**Point defects in crystals that contain oxygen: distance to the site's neighbours, gap between filled and empty levels and maximum atomic spin moment**

This table holds distance to the site's neighbours, gap between filled and empty levels and maximum atomic spin moment for 8 point defects in crystals that contain oxygen. The values come from PBEsol calculations in the unnamed plane-wave code.

```
crystal    crystal structure                      defect  mean distance to neighbours (Å)  gap between filled and empty levels (eV)  max. spin moment of an atom (μB)
Al4CO4                Cmc2_1                    6.25% Pb                            2.268                                     0.377                              0.29
BaWO4                 I4_1/a  Cs-doped, cell of 24 atoms                            2.915                                     0.000                              0.09
Sc2AlInO6                 R3  Sn-doped, cell of 40 atoms                            2.222                                     0.000                              0.13
ZrHfTi2O8                 Pm  La-doped, cell of 48 atoms                            2.329                                     0.211                              0.40
Y2Si2O7               P2_1/m   B-doped, cell of 44 atoms                            1.477                                     0.371                              0.34
InBO3                   R-3c   N-doped, cell of 40 atoms                            1.450                                     1.030                              0.41
Li2MnO3                 C2/m   F-doped, cell of 36 atoms                            2.102                                     0.256                              2.88
BiFeO3                   R3c  Cr-doped, cell of 30 atoms                            1.963                                     0.464                              3.59
```

Crystals with a larger gap between filled and empty levels mostly have a larger maximum atomic spin moment. One exception: Al4CO4 with 6.25% Pb has a larger gap between filled and empty levels than La-doped ZrHfTi2O8 (0.377 eV against 0.211 eV), while its maximum atomic spin moment is smaller (0.29 μB against 0.40 μB).